Crystals of three elements: density and effective electron mass

Here are 8 crystals of three elements with their density and effective electron mass. These values come from r2SCAN+rVV10 calculations run in the unnamed code.

| crystal | density (g/cm³) | electron mass (mₑ) |
|---|---|---|
| ZnCd2O3 (Cmc2_1) | 6.5 | 0.074 |
| MgSn3O4 (Amm2) | 5.4 | 0.312 |
| ZnSn3O4 (Amm2) | 5.9 | 0.344 |
| InPO4 (I4_1/amd) | 5.3 | 0.361 |
| ZrSi3S8 (P-3m1) | 3.1 | 0.364 |
| Mg3Sn5O8 (P4mm) | 5.0 | 0.580 |
| GeSnS3 (P2_1/c) | 3.9 | 1.050 |
| ThPbBr6 (P-31c) | 5.3 | 1.252 |

Of all the entries, ZrSi3S8 has the lowest density (3.1 g/cm³), while ZnCd2O3 has the highest (6.5 g/cm³). There is a general tendency for the density to be lower when the effective electron mass is larger, but it is a tendency, not a strict rule. ThPbBr6 and ZrSi3S8 go against the trend. The effective electron mass is larger for ThPbBr6 (1.252 mₑ versus 0.364 mₑ), but the density of ThPbBr6 (5.3 g/cm³) is higher than that of ZrSi3S8 (3.1 g/cm³). InPO4 and ZrSi3S8 have nearly the same effective electron mass (0.361 mₑ and 0.364 mₑ), but their density differs clearly: 5.3 g/cm³ against 3.1 g/cm³. The 5 crystals that contain oxygen have a mean density of 5.6 g/cm³, and the rest have a mean of 4.1 g/cm³.